Below you'll find effective hole mass, minimum direct gap, mean nearest-neighbour distance and formation energy for 20 crystals that contain hafnium. These are calculated values (PBE, run in VASP 6.6.1).

| crystal | hole mass (mₑ) | minimum direct gap (eV) | mean nearest-neighbour distance (Å) | formation energy (eV/atom) |
|---|---|---|---|---|
| HfNiSn (half-Heusler) | 0.55 | 1.089 | 2.65 | −0.6287 |
| HfSn3S8 (R-3m) | 1.04 | 0.804 | 2.58 | −0.6191 |
| HfTi2Ni3Sn3 (Imm2) | 0.81 | 0.592 | 2.57 | −0.5582 |
| NaLaHf2S6 (Amm2) | 0.74 | 1.413 | 2.55 | −1.5441 |
| Zr3HfS8 (Pmm2) | 0.40 | 0.954 | 2.55 | −1.3233 |
| ZrHfGe2S8 (P2) | 1.86 | 1.195 | 2.33 | −0.7402 |
| Ba2Hf2SO5 (I4/mmm) | 0.51 | 2.156 | 2.33 | −3.0177 |
| Ba2Hf2H3N3 (P-4m2) | 0.67 | 1.836 | 2.27 | −0.9250 |
| ZrHfPb2O6 (I4/m) | 0.81 | 2.341 | 2.21 | −2.5342 |
| KLaZrHfO6 (I-4) | 1.34 | 3.814 | 2.20 | −3.2469 |
| Ba3HfTi2O9 (Cmmm) | 1.22 | 2.166 | 2.18 | −3.1758 |
| Y4ZrHfO10 (Amm2) | 1.68 | 4.464 | 2.13 | −3.5786 |
| HfCd2SnO6 (R3) | 1.52 | 1.781 | 2.12 | −1.9364 |
| ZrHfSn2O8 (C2/m) | 1.77 | 2.083 | 2.09 | −2.5567 |
| BaHfAl2O6 (R32) | 1.11 | 3.179 | 2.01 | −2.8546 |
| HfTi2Sn3O9 (P4mm) | 0.55 | 1.986 | 2.01 | −2.3634 |
| ZrHfGe2O8 (P-4m2) | 1.64 | 0.966 | 1.96 | −2.3173 |
| ZrHf2Si4SnO16 (Immm) | 1.68 | 2.103 | 1.86 | −2.6614 |
| Hf2TiSiO8 (I-4m2) | 4.79 | 3.669 | 1.79 | −3.2053 |
| HfCO4 (Cc) | 4.20 | 4.463 | 1.60 | −2.1731 |

Y4ZrHfO10 has the largest minimum direct gap in the table (4.464 eV), and HfTi2Ni3Sn3 has the smallest minimum direct gap (0.592 eV). Crystals with a higher formation energy mostly have a smaller minimum direct gap, though not in every case. It doesn't hold for HfCO4 and Ba2Hf2SO5. With −2.1731 eV/atom against −3.0177 eV/atom, HfCO4 has the higher formation energy of the two, yet its minimum direct gap (4.463 eV) is larger than that of Ba2Hf2SO5 (2.156 eV). Ba2Hf2H3N3 and ZrHfGe2O8 are another exception: Ba2Hf2H3N3 has the higher formation energy (−0.9250 eV/atom against −2.3173 eV/atom), but its minimum direct gap is larger (1.836 eV against 0.966 eV).